## The density and volume per atom of crystals of space group Fmmm

For 10 crystals of space group Fmmm, the density and volume per atom come from calculations with PET-OMat-S in UPET. The table collects them. The mean atomic mass column is not computed. It is fixed by the chemical formula.

| crystal | mean atomic mass (u) | density (g/cm³) | volume per atom (Å³) |
|---|---|---|---|
| MgAl3B8 | 15.98 | 3.04 | 8.7 |
| Ca2LiMg2B3N6 | 18.01 | 2.60 | 11.5 |
| Al5GaIn2 | 54.28 | 4.55 | 19.8 |
| MnFe2 | 55.54 | 8.21 | 11.2 |
| SrLi2PbN2 | 56.12 | 5.25 | 17.8 |
| Ti3NbMn4 | 57.03 | 6.98 | 13.6 |
| Mn2Fe3Ni7 | 57.36 | 8.39 | 11.4 |
| Ti2Nb2CoRu3 | 80.46 | 8.82 | 15.2 |
| CoRu2 | 87.02 | 10.80 | 13.4 |
| InTlAsCl | 107.39 | 6.02 | 29.6 |

As a tendency, the mean atomic mass is higher in crystals whose density is higher. An exception to the trend: Mn2Fe3Ni7 has a higher density than InTlAsCl (8.39 g/cm³ against 6.02 g/cm³), but a lower mean atomic mass (57.36 u against 107.39 u). Why is InTlAsCl less dense than Mn2Fe3Ni7? Its atoms are heavier, but they need more space. The volume per atom is 29.6 Å³ for InTlAsCl and 11.4 Å³ for Mn2Fe3Ni7. This explains the result. Of all crystals in the table, CoRu2 has the highest density and Ca2LiMg2B3N6 the lowest.